The table holds calculated net spin moment per atom and volume per atom for 9 crystals of space group Fm-3m. All runs used PBEsol in SIESTA 5.4.2.

| crystal | net moment per atom (μB) | volume per atom (Å³) |
|---|---|---|
| In2Co6CN | 0.4 | 11.03 |
| Ba2NiWO6 | 0.2 | 12.93 |
| Ba2ZnReO6 | 0.1 | 13.16 |
| Ba2TaFeO6 | 0.5 | 13.22 |
| Ba2ScRuO6 | 0.3 | 13.26 |
| ZrCoF6 | 0.4 | 16.13 |
| HfVF6 | 0.4 | 16.35 |
| Cs2TlNiF6 | 0.1 | 17.55 |
| Cs2TlFeF6 | 0.5 | 19.12 |

I find no clear link between the net spin moment per atom and the volume per atom for these crystals.